Computed change in volume per atom and distance to the site's neighbours for point defects in crystals that contain vanadium

Table 1 lists the change in volume per atom and distance to the site's neighbours of 10 point defects in crystals that contain vanadium, calculated at the PET-OMat-S level with UPET 0.3.1.

```json
[
  {"crystal": "VB2", "crystal structure": "P6/mmm", "defect": "P-doped, cell of 24 atoms", "change in volume (%)": 4.346, "mean distance to neighbours (Å)": 1.87},
  {"crystal": "LiMgVO4", "crystal structure": "Cmcm", "defect": "Cd-doped, cell of 28 atoms", "change in volume (%)": 3.574, "mean distance to neighbours (Å)": 2.23},
  {"crystal": "V5SiB2", "crystal structure": "I4/mcm", "defect": "12.5% Cl", "change in volume (%)": 1.451, "mean distance to neighbours (Å)": 2.32},
  {"crystal": "VCrO4", "crystal structure": "Cmcm", "defect": "25% Mo", "change in volume (%)": 1.333, "mean distance to neighbours (Å)": 1.79},
  {"crystal": "V3WC4", "crystal structure": "Pm-3m", "defect": "6.25% B", "change in volume (%)": 0.406, "mean distance to neighbours (Å)": 2.16},
  {"crystal": "VPt3", "crystal structure": "Cu3Au type", "defect": "12.5% Ti", "change in volume (%)": 0.371, "mean distance to neighbours (Å)": 2.78},
  {"crystal": "VS2O8", "crystal structure": "R3", "defect": "N-doped, cell of 33 atoms", "change in volume (%)": 0.330, "mean distance to neighbours (Å)": 1.61},
  {"crystal": "VMoC", "crystal structure": "I-4m2", "defect": "25% W", "change in volume (%)": 0.151, "mean distance to neighbours (Å)": 2.07},
  {"crystal": "V3Si", "crystal structure": "Pm-3n", "defect": "8.33% Cr", "change in volume (%)": -1.023, "mean distance to neighbours (Å)": 2.72},
  {"crystal": "HfVO4", "crystal structure": "Cmmm", "defect": "Ti-doped, cell of 24 atoms", "change in volume (%)": -2.233, "mean distance to neighbours (Å)": 1.99}
]
```

At 2.78 Å, the distance to the site's neighbours of VPt3 with 12.5% Ti is the largest in the table. That of N-doped VS2O8, 1.61 Å, is the smallest. For these crystals, knowing the change in volume per atom gives little indication of the distance to the site's neighbours. Averaged over the 4 crystals that contain oxygen, the distance to the site's neighbours is 1.91 Å. The remaining ones average 2.32 Å.